Transverse speed of sound and estimated Vickers hardness across crystals that contain arsenic

The transverse speed of sound and estimated Vickers hardness of 13 crystals that contain arsenic were calculated with PET-OMat-S in UPET and are gathered in the table that follows. Unlike the other columns, the mean atomic mass comes from the formula alone and not from the calculations.

| crystal | structure | mean atomic mass (u) | transverse speed of sound (km/s) | estimated Vickers hardness (GPa) |
|---|---|---|---|---|
| In5Sb3As2 | R3m | 108.92 | 1.86 | 2.80 |
| Ga3In4Sb4As3 | Cm | 98.59 | 2.15 | 3.72 |
| AlInSbAs | Pmm2 | 84.62 | 2.35 | 3.96 |
| In3AsP2 | Pmm2 | 80.22 | 2.46 | 4.44 |
| AlIn6As5N2 | Cm | 79.89 | 2.33 | 4.50 |
| GaBSbAs | R3m | 69.30 | 2.96 | 7.26 |
| AlGa3InAs4P | Cm | 68.16 | 2.77 | 5.42 |
| Al2GaIn3As3P3 | P31m | 65.49 | 2.73 | 4.88 |
| Ga3As2P | Imm2 | 65.00 | 2.94 | 6.20 |
| AlIn4AsN4 | Imm2 | 61.72 | 2.41 | 5.30 |
| AlGaBAs3 | P3m1 | 55.38 | 3.18 | 6.88 |
| Al4SbAsP2 | Amm2 | 45.82 | 3.40 | 5.60 |
| Al2GaAsP2 | Imm2 | 43.43 | 3.66 | 6.73 |

The estimated Vickers hardness and the transverse speed of sound move largely in step, and a higher transverse speed of sound is found mostly among the crystals whose estimated Vickers hardness is higher. Not every pair follows it, however. For GaBSbAs the estimated Vickers hardness is 7.26 GPa and for Al4SbAsP2 it is 5.60 GPa, so GaBSbAs has the higher estimated Vickers hardness, but its transverse speed of sound of 2.96 km/s is lower than the 3.40 km/s found for Al4SbAsP2. The transverse speed of sound ranges from 1.86 km/s for In5Sb3As2 to 3.66 km/s for Al2GaAsP2. Averaged over the 8 crystals that contain indium, the transverse speed of sound is 2.38 km/s, against 3.23 km/s for the rest.